## Density, volume per atom and lattice parameter c for a set of crystals of the NiAs type

The density, volume per atom and lattice parameter c of 6 crystals of the NiAs type are listed below. They were computed with CP2K, using PBE+D4. The mean atomic mass follows directly from the formula. No calculation is needed for it.

```
crystal  density (g/cm³)  volume per atom (Å³)  c (Å)  mean atomic mass (u)
AuSe              11.012                 20.81  5.714                   138
GaP                4.999                 16.72  6.071                    50
SrO                4.968                 17.32  6.245                    52
GaS                4.762                 17.75  6.446                    51
GaSe               5.996                 20.59  6.693                    74
MgTe               4.803                 26.26  6.886                    76
```

In most cases, a higher mean atomic mass goes with a larger volume per atom. Compare AuSe with MgTe. The mean atomic mass is higher for AuSe (138 u) than for MgTe (76 u). Still, the volume per atom of AuSe is smaller, at 20.81 Å³ against 26.26 Å³. The volume per atom ranges from 16.72 Å³ for GaP to 26.26 Å³ for MgTe. The volume per atom averages 18.35 Å³ over the 3 crystals that contain gallium. Over the rest it averages 21.46 Å³.